## Band gaps for a set of crystals that contain gallium

For 8 crystals that contain gallium, band gaps were computed with GPAW at the r2SCAN level and are collected below. All structures had previously been relaxed at the PBE level. The formula alone determines the mean atomic mass listed in the table.

\begin{tabular}{lrrr}
\hline
crystal & structure & mean atomic mass (u) & band gap (eV) \\
\hline
MnGaPtRu & F-43m & 105.2 & 0.00 \\
Ga2GeC & P6\_3/mmc & 56.0 & 0.00 \\
Al5GaAs6 & Pmm2 & 54.5 & 1.83 \\
Y3AlGa3InN8 & Pm & 45.6 & 1.42 \\
Ga2BP3 & Pm & 40.5 & 1.03 \\
GaAlP2 & R3m & 39.7 & 1.95 \\
Al2GaInO6 & P-6m2 & 33.5 & 2.39 \\
Al2GaBN4 & Aem2 & 23.8 & 3.59 \\
\hline
\end{tabular}

Where the mean atomic mass is higher, the band gap is usually smaller. Compared with Ga2BP3, Al5GaAs6 has a higher mean atomic mass (54.5 u versus 40.5 u) and yet a larger band gap (1.83 eV versus 1.03 eV). Among the 5 crystals that contain aluminium, the mean band gap is 2.24 eV. For all others it is 0.34 eV.